## Table of band gaps for crystals of 5 elements

Values of band gaps for 7 crystals of 5 elements are given below. They were computed with GPAW using SCAN. Input structures: relaxed with PBEsol. Mean atomic masses are obtained from the formulas and are independent of the calculations.

```json
[
  {"crystal": "KSrSiO3F (P-6m2)", "band gap (eV)": 3.4, "mean atomic mass (u)": 31.69},
  {"crystal": "BaSrHfTiO6 (I-4)", "band gap (eV)": 3.0, "mean atomic mass (u)": 54.73},
  {"crystal": "Al5Ga2InAs6P2 (Pm)", "band gap (eV)": 1.6, "mean atomic mass (u)": 56.29},
  {"crystal": "Cs2AgBiIBr5 (I4mm)", "band gap (eV)": 1.2, "mean atomic mass (u)": 110.91},
  {"crystal": "Al2GaIn3As3P3 (Cm)", "band gap (eV)": 0.9, "mean atomic mass (u)": 65.49},
  {"crystal": "HfTi2TaSi4Ge4 (C222)", "band gap (eV)": 0.0, "mean atomic mass (u)": 71.50},
  {"crystal": "ZrHf2Ti3Al2Ni (Pm)", "band gap (eV)": 0.0, "mean atomic mass (u)": 78.27}
]
```

Crystals with a larger band gap tend to have a lower mean atomic mass. Cs2AgBiIBr5 departs from the tendency relative to HfTi2TaSi4Ge4: band gap 1.2 eV against 0.0 eV, mean atomic mass 110.91 u against 71.50 u. Its mean atomic mass is thus higher although its band gap is larger.